Calculated values of the volume per atom, maximum zone-centre phonon frequency without LO shift and density are presented for 10 crystals of space group P6/mmm. The calculations were carried out with SIESTA 5.4.2 at the LDA level. The mean atomic mass listed in the table is obtained from the composition alone and not from the calculations.

```
crystal   volume per atom (Å³)  mean atomic mass (u)  max. phonon at Γ, no LO shift (cm⁻¹)  density (g/cm³)
SrAu5                    20.46                   179                                206.97            14.51
ScRe6Ge6                 15.61                   123                                300.57            13.08
TaB2                      8.84                    68                                836.41            12.68
HfB2                      9.54                    67                                848.87            11.61
SrHfCu10                 13.51                    75                                358.83             9.23
NbB2                      8.97                    38                                828.24             7.07
VAl2                     14.06                    35                                422.18             4.13
Li3As                    20.69                    24                                513.15             1.92
Li3N                     10.78                     9                                726.29             1.34
Li3P                     19.06                    13                                563.51             1.13
```

The maximum zone-centre phonon frequency without LO shift and the volume per atom broadly move in opposite directions: where the former is higher, the latter is usually smaller. Li3As and ScRe6Ge6 run counter to this tendency. The maximum zone-centre phonon frequency without LO shift of Li3As (513.15 cm⁻¹) exceeds that of ScRe6Ge6 (300.57 cm⁻¹), whereas the volume per atom of Li3As (20.69 Å³) is larger than that of ScRe6Ge6 (15.61 Å³). Averaged over the 3 crystals that contain boron, the maximum zone-centre phonon frequency without LO shift is 837.84 cm⁻¹. For the other crystals the mean is 441.64 cm⁻¹.